The table lists the work function, surface energy, mean nearest-neighbour distance and density of states near the Fermi level of 12 films with (0001) faces, calculated with PBE in Quantum ESPRESSO 7.5.

<table>
<tr><th>crystal</th><th>crystal structure</th><th>film</th><th>work function (eV)</th><th>surface energy (J/m²)</th><th>mean nearest-neighbour distance (Å)</th><th>DOS within 0.2 eV of the Fermi level (states/eV per atom)</th></tr>
<tr><td>TaCo3(0001)</td><td>R-3m</td><td>10.4 Å</td><td>5.06</td><td>2.75</td><td>2.49</td><td>1.53</td></tr>
<tr><td>Hf(0001)</td><td>hcp</td><td>12.6 Å</td><td>4.43</td><td>1.72</td><td>3.04</td><td>1.16</td></tr>
<tr><td>Zr3N2(0001)</td><td>R-3c</td><td>5.2 Å</td><td>4.44</td><td>2.31</td><td>2.11</td><td>1.07</td></tr>
<tr><td>WPb2(0001)</td><td>P6_222</td><td>10.2 Å</td><td>4.14</td><td>0.45</td><td>2.88</td><td>0.91</td></tr>
<tr><td>NbSi2(0001)</td><td>P6_422</td><td>8.8 Å</td><td>4.00</td><td>2.25</td><td>2.58</td><td>0.79</td></tr>
<tr><td>Li(0001)</td><td>hcp</td><td>5.1 Å</td><td>3.37</td><td>0.51</td><td>2.92</td><td>0.54</td></tr>
<tr><td>In(0001)</td><td>P6_3/mmc</td><td>19.4 Å</td><td>3.83</td><td>0.32</td><td>3.34</td><td>0.53</td></tr>
<tr><td>Tl(0001)</td><td>hcp</td><td>11.1 Å</td><td>3.42</td><td>0.27</td><td>3.39</td><td>0.47</td></tr>
<tr><td>In3Pd2(0001)</td><td>P-3m1</td><td>16.9 Å</td><td>4.06</td><td>0.86</td><td>2.79</td><td>0.39</td></tr>
<tr><td>LiAg2(0001)</td><td>P-3m1</td><td>6.9 Å</td><td>4.19</td><td>0.57</td><td>2.73</td><td>0.32</td></tr>
<tr><td>Ag(0001)</td><td>P6_3/mmc</td><td>7.3 Å</td><td>4.46</td><td>0.72</td><td>2.92</td><td>0.30</td></tr>
<tr><td>Zn(0001)</td><td>hcp</td><td>4.9 Å</td><td>4.33</td><td>0.38</td><td>2.63</td><td>0.29</td></tr>
</table>

Crystals with a higher surface energy mostly have a smaller mean nearest-neighbour distance. Hf(0001) and Zn(0001) run against this tendency. Hf(0001) has the higher surface energy, 1.72 J/m² against 0.38 J/m², but its mean nearest-neighbour distance, 3.04 Å, is larger than the 2.63 Å of Zn(0001). The surface energy ranges from 0.27 J/m² for Tl(0001) to 2.75 J/m² for TaCo3(0001).